### Band gap, Young's modulus and Poisson's ratio for a set of crystals of space group P-4m2 that contain tin

The table below lists the band gap, Young's modulus and Poisson's ratio of 11 crystals of space group P-4m2 that contain tin, all of which were calculated with PBEsol in VASP. As is usual for PBEsol, the calculated band gaps are expected to be smaller than those found by measurement.

```
crystal	band gap (eV)	Young's modulus (GPa)	Poisson's ratio
SiGeSn2	0.000	85.1	0.25
ZnSnAs2	0.000	80.5	0.28
GeSn2Pb	0.000	49.9	0.30
Si3Sn	0.000	115.7	0.24
SiSn3	0.000	68.7	0.27
Si7Ge8Sn	0.185	128.9	0.22
Hf2Ni2GeSn	0.456	218.1	0.25
ZrTiPd2Sn2	0.490	149.5	0.31
TiSnC2	0.634	142.3	0.34
SiSnC2	1.047	297.2	0.22
ZrHfSn2O8	3.206	117.7	0.39
```

There is a general tendency for the band gap to be larger where the Young's modulus is higher, even if not every crystal follows it. The comparison between Hf2Ni2GeSn and ZrHfSn2O8 runs the other way. Although the Young's modulus of Hf2Ni2GeSn is higher, at 218.1 GPa against 117.7 GPa, its band gap is smaller, at 0.456 eV against 3.206 eV. The band gap of Si3Sn and of ZrHfSn2O8 differs clearly (0.000 eV and 3.206 eV) even though their Young's modulus is nearly identical (115.7 GPa and 117.7 GPa).